Band gaps for a set of crystals of space group I-4m2 that contain nitrogen

Calculated with r2SCAN+SOC in the unnamed code, the band gaps of 6 crystals of space group I-4m2 that contain nitrogen are collected in the table below. Before these calculations, all structures were relaxed using PBEsol. The column for mean atomic mass follows from each formula and is not an output of the calculations.

| crystal | band gap (eV) | mean atomic mass (u) |
|---|---|---|
| YSc2Ga2N5 | 2.3 | 38.8 |
| YAl2InN4 | 1.6 | 39.2 |
| YSc2InN4 | 1.1 | 43.7 |
| YGa2InN4 | 0.7 | 49.9 |
| YGa2Sb2N5 | 0.0 | 54.2 |
| Nb4CN2 | 0.0 | 58.8 |

As a general tendency, a higher mean atomic mass goes with a smaller band gap in this table.